**Record of density, minimum direct gap and formation energy for crystals of two elements**

The table below lists the density, minimum direct gap and formation energy of 18 crystals of two elements, all calculated with r2SCAN+rVV10 in the unnamed code.

| crystal | density (g/cm³) | minimum direct gap (eV) | formation energy (eV/atom) |
|---|---|---|---|
| BP (P-6m2) | 2.1 | 1.0 | −0.07 |
| SnC (P6_3mc) | 6.8 | 1.1 | 0.67 |
| MoTe2 (R3m) | 7.5 | 1.2 | −0.30 |
| SnSe (Pnma) | 6.0 | 1.2 | −0.48 |
| PbSe (Cmcm) | 8.4 | 1.2 | −0.64 |
| SnC (wurtzite) | 6.8 | 1.2 | 0.67 |
| MoO3 (Cmcm) | 4.9 | 1.2 | −2.05 |
| WS2 (R3m) | 7.6 | 2.0 | −0.99 |
| PbI2 (P6_3mc) | 6.0 | 2.6 | −1.01 |
| PbO (Pbcm) | 9.6 | 2.7 | −1.27 |
| ZnS (wurtzite) | 4.2 | 2.8 | −1.03 |
| SiC2 (P3m1) | 3.3 | 3.2 | 0.21 |
| CaH2 (fluorite) | 1.8 | 3.4 | −0.66 |
| ZrO2 (Pca2_1) | 6.0 | 4.5 | −3.80 |
| Al2O3 (R-3) | 3.8 | 6.9 | −3.29 |
| Al2O3 (R-3c) | 4.0 | 7.1 | −3.37 |
| CO2 (Pbcn) | 1.8 | 7.3 | −1.39 |
| BeO (P4_2/mnm) | 2.9 | 8.1 | −3.01 |

In most cases, a crystal with a higher formation energy showed a smaller minimum direct gap. SiC2 and MoO3 were one exception. Although SiC2 had the higher formation energy (0.21 eV/atom, against −2.05 eV/atom for MoO3), its minimum direct gap of 3.2 eV was larger than the 1.2 eV of MoO3. The mean formation energy was −2.60 eV/atom among the 7 crystals that contain oxygen and −0.33 eV/atom among the rest.